This table collects BEEF-vdW results for the formation energy, Poisson's ratio and Young's modulus of 15 crystals that contain aluminium. I performed the calculations with VASP. Whether all of these crystals can actually be made is not addressed by the calculations, and some of them exist only on paper.

| crystal | formation energy (eV/atom) | Poisson's ratio | Young's modulus (GPa) |
|---|---|---|---|
| Sr2NbAlO6 (Fm-3m) | -3.0914 | 0.237 | 256.9 |
| Ca2NbAlO6 (Fm-3m) | -3.0396 | 0.250 | 255.0 |
| NbAlPb2O6 (Fm-3m) | -2.2164 | 0.278 | 222.1 |
| Y3AlO (Pm-3m) | -1.3943 | 0.252 | 126.6 |
| Mg2Al2Te2S3 (P-3m1) | -1.0397 | 0.251 | 34.2 |
| Mg2AlAgSe4 (I-42m) | -0.9599 | 0.338 | 44.9 |
| Al4Co2RhRu (I4/mmm) | -0.7537 | 0.237 | 291.6 |
| AlGaIr2 (P4/mmm) | -0.6577 | 0.380 | 155.4 |
| Zr2AlB6 (R-3m) | -0.6359 | 0.172 | 434.7 |
| Al4Cu2AsPSe4 (C222) | -0.6007 | 0.291 | 81.0 |
| TiAl (P4/mmm) | -0.4167 | 0.247 | 175.3 |
| TiNbAl2 (P4/mmm) | -0.3657 | 0.282 | 171.1 |
| AlFe (CsCl type) | -0.3251 | 0.264 | 247.4 |
| Y3Al4Ni (Im-3m) | -0.2150 | 0.339 | 65.3 |
| AlGaIn2Sb4 (P-4m2) | -0.1158 | 0.266 | 54.6 |

In general, the Young's modulus is lower where the Poisson's ratio is higher, although the trend is not strict. Compare AlGaIr2 and Mg2Al2Te2S3. The Poisson's ratio of AlGaIr2 is higher (0.380 against 0.251), but its Young's modulus is higher (155.4 GPa against 34.2 GPa), contrary to the tendency.